Listed below are the calculated density of states near the Fermi level, Fermi velocity and formation energy of 16 crystals of three elements. All values come from r2SCAN+rVV10 calculations carried out in VASP.

| crystal | structure | DOS within 0.2 eV of the Fermi level (states/eV per atom) | mean Fermi velocity (×10⁵ m/s) | formation energy (eV/atom) |
|---|---|---|---|---|
| LaPdSn | half-Heusler | 1.70 | 1.936 | -0.867 |
| CoWSi | half-Heusler | 1.36 | 2.358 | -0.014 |
| YPdSn | half-Heusler | 1.01 | 3.195 | -0.944 |
| NbSiC2 | R3m | 0.49 | 3.245 | 0.337 |
| NbRuSi | half-Heusler | 1.16 | 3.264 | -0.365 |
| NbCo2Ru | P4/mmm | 0.93 | 3.450 | -0.009 |
| CrMoN2 | Pmm2 | 0.62 | 3.525 | -0.506 |
| ScPdSn | half-Heusler | 0.86 | 3.724 | -0.888 |
| Mo2SiC | R-3m | 0.69 | 4.212 | -0.066 |
| NbMoN2 | Pmm2 | 0.39 | 4.641 | -0.934 |
| ZrZnAg2 | Heusler | 0.34 | 6.046 | -0.089 |
| SiSnC2 | Pmm2 | 0.30 | 6.537 | 0.752 |
| SnBiBr | P3m1 | 0.42 | 8.099 | -0.219 |
| ZnGeSe | P3m1 | 0.30 | 8.459 | -0.030 |
| AlCuAu2 | I-4m2 | 0.24 | 9.802 | -0.252 |
| LiInSn | half-Heusler | 0.41 | 11.518 | -0.147 |

Crystals with a higher density of states near the Fermi level tend to have a lower Fermi velocity. The tendency does not hold for every pair. For LiInSn, the density of states near the Fermi level is higher than for SiSnC2 (0.41 states/eV per atom and 0.30 states/eV per atom), but the Fermi velocity is higher (11.518 ×10⁵ m/s and 6.537 ×10⁵ m/s). Averaged over the 3 crystals that contain palladium, the Fermi velocity is 2.952 ×10⁵ m/s. For the remaining crystals the mean is 5.781 ×10⁵ m/s.